# Crystals of space group I-4m2 compared by elastic constant C12, longitudinal speed of sound, elastic constant C33 and elastic constant C13

We report elastic constant C12, longitudinal speed of sound, elastic constant C33 and elastic constant C13 of 6 crystals of space group I-4m2, all computed with HISS using the unnamed code.

| crystal | C12 (GPa) | longitudinal speed of sound (km/s) | C33 (GPa) | C13 (GPa) |
|---|---|---|---|---|
| Be4CdTe5 | 20.44 | 4.446 | 99.52 | 40.92 |
| BaMgAl3 | 28.50 | 5.627 | 95.34 | 29.31 |
| BaMgGa3 | 31.45 | 4.335 | 86.62 | 27.29 |
| BaMgSi3 | 39.79 | 4.350 | 55.75 | 49.79 |
| SiGeSn2O8 | 110.49 | 7.834 | 475.79 | 169.42 |
| Ti2SiGeO8 | 178.27 | 9.200 | 430.03 | 198.45 |

A higher elastic constant C33 tends to go with a higher longitudinal speed of sound. One departure: Be4CdTe5 exceeds BaMgAl3 in elastic constant C33 (99.52 GPa against 95.34 GPa), while its longitudinal speed of sound of 4.446 km/s is lower than the 5.627 km/s of BaMgAl3. Crystals that contain magnesium (3 in total) average 4.771 km/s in longitudinal speed of sound, the others 7.160 km/s. The longitudinal speed of sound ranges from 4.335 km/s for BaMgGa3 to 9.200 km/s for Ti2SiGeO8.